**Calculated values of minimum direct gap and effective hole mass across crystals of space group Cmmm**

Below we give the minimum direct gap and effective hole mass for 6 crystals of space group Cmmm, as calculated with SCAN in VASP 6.6.1. The crystal structures come from a prior relaxation with PBE. We derive the mean atomic mass from each formula, independently of the calculations.

| crystal | minimum direct gap (eV) | hole mass (mₑ) | mean atomic mass (u) |
|---|---|---|---|
| LiTa2AgO6 | 1.9 | 0.98 | 57 |
| SiGeSn2O8 | 1.6 | 1.45 | 39 |
| Si2GeSnO8 | 2.8 | 1.39 | 31 |
| SrCaZr2O6 | 3.9 | 1.29 | 41 |
| Ta2O5 | 3.1 | 2.20 | 63 |
| TiSiO4 | 1.5 | 1.81 | 23 |

With 2.20 mₑ, Ta2O5 reaches the largest effective hole mass of the set. LiTa2AgO6 marks the other end with 0.98 mₑ. The entries do not reveal a consistent dependence of the effective hole mass on the minimum direct gap.